**The effective electron mass and elastic constant C11 of crystals that contain oxygen from calculation**

Gathered in the table are 12 crystals that contain oxygen, together with their effective electron mass and elastic constant C11 as calculated with Quantum ESPRESSO using PBEsol.

| crystal | structure | electron mass (mₑ) | C11 (GPa) |
|---|---|---|---|
| Mg3ZnO4 | R-3m | 0.33 | 321.68 |
| SrZrAl2O6 | P4/mmm | 0.60 | 381.18 |
| Mg2GeO4 | I-42d | 0.35 | 89.00 |
| GeO2 | P3_121 | 0.40 | 55.71 |
| BaTaNO2 | P4mm | 0.46 | 359.23 |
| CsClO3 | R3m | 1.48 | 33.54 |
| CsNO3 | R3m | 2.48 | 27.89 |
| LaAlO3 | cubic perovskite | 0.51 | 363.30 |
| LiBiO3 | R-3 | 0.35 | 166.60 |
| ScInO3 | P6_3/mmc | 0.30 | 266.71 |
| CaTaNO2 | P4mm | 0.53 | 325.63 |
| ZrZnO3 | R3c | 0.48 | 288.82 |

The highest elastic constant C11 in the set belongs to SrZrAl2O6 (381.18 GPa), and the lowest to CsNO3 (27.89 GPa). Knowing the effective electron mass of a crystal in this set says little about its elastic constant C11, since the two vary without any evident pattern.